This table covers 11 films with (001) faces. For each crystal it gives the ionisation energy, electron affinity and minimum direct gap. The values come from calculations with PBEsol, run in GPAW.

```
crystal        crystal structure                    film  ionisation energy (eV)  electron affinity (eV)  minimum direct gap (eV)
SrO(001)               rock salt                  10.3 Å                   3.635                   1.098                      2.5
Sc2InN3(001)                Immm                   9.6 Å                   3.792                   3.097                      0.7
CaS(001)               rock salt                  14.1 Å                   4.859                   2.571                      2.3
Si(001)                  diamond        12.2 Å, H-capped                   4.941                   3.959                      1.0
CsReN2F2(001)               C2/c                   6.1 Å                   5.381                   3.695                      1.7
BaZrS3(001)                 Pnma                  10.4 Å                   5.814                   4.890                      0.9
SrZrO3(001)                 Pnma                   8.6 Å                   5.836                   2.269                      3.6
SiGeO4(001)              P-42_1m                  11.2 Å                   6.428                   5.498                      0.9
Ti2SeO3(001)                   –  9 Å, Se at the surface                   6.664                   5.025                      1.9
Zr3S2O4(001)                   –   8 Å, S at the surface                   6.687                   5.243                      1.6
CaSO4(001)                  Cmcm                   7.0 Å                   7.196                   1.669                      6.2
```

Crystals with a larger electron affinity mostly have a smaller minimum direct gap. Ti2SeO3(001) and Sc2InN3(001) form an exception. Ti2SeO3(001) has the larger electron affinity of the two, with 5.025 eV against 3.097 eV. Its minimum direct gap, however, is larger, with 1.9 eV against 0.7 eV. The comparison of Zr3S2O4(001) with BaZrS3(001) also runs against the tendency. The electron affinity is 5.243 eV for Zr3S2O4(001) and 4.890 eV for BaZrS3(001), so it is larger for Zr3S2O4(001). The minimum direct gap is 1.6 eV for Zr3S2O4(001) and 0.9 eV for BaZrS3(001), so it is larger for Zr3S2O4(001). 6 crystals in the table contain oxygen. Their mean minimum direct gap is 2.8 eV. The mean for the other crystals is 1.3 eV.